## Computed effective electron mass, volume per atom and band gap for crystals that contain fluorine

Table 1 lists the effective electron mass, volume per atom and band gap of 10 crystals that contain fluorine, calculated at the PBE level with CP2K. The mean atomic mass is not a calculated quantity but follows directly from the chemical formula.

```
crystal             structure  electron mass (mₑ)  mean atomic mass (u)  volume per atom (Å³)  band gap (eV)
Os2P2NF                    Pc                 1.1                  79.2                  13.3          0.418
AgHF2                    R-3m                 0.6                  36.7                  15.1          1.628
Sr2OF2                   Cmmm                 0.5                  45.8                  17.9          2.771
Ba2ClOF                  Cmme                 0.5                  69.0                  27.1          3.168
CaHf2ZnO4F4                Cm                 0.6                  50.2                  12.0          3.976
CaCdF4                   Cmmm                 0.6                  38.1                  16.3          4.438
Ca2PbF6                 P-3m1                 0.7                  44.6                  15.5          4.783
KCaF3        cubic perovskite                 0.6                  27.2                  18.0          6.141
BaSrF4                 P4/nmm                 0.5                  50.2                  19.0          6.474
LiF                 rock salt                 0.8                  13.0                   8.5          8.689
```

With few exceptions, the effective electron mass is smaller where the volume per atom is larger. For Ca2PbF6 and CaHf2ZnO4F4, the trend does not hold: the volume per atom is 15.5 Å³ for Ca2PbF6 and 12.0 Å³ for CaHf2ZnO4F4, whereas the effective electron mass is 0.7 mₑ and 0.6 mₑ, respectively, so the effective electron mass of Ca2PbF6 is larger.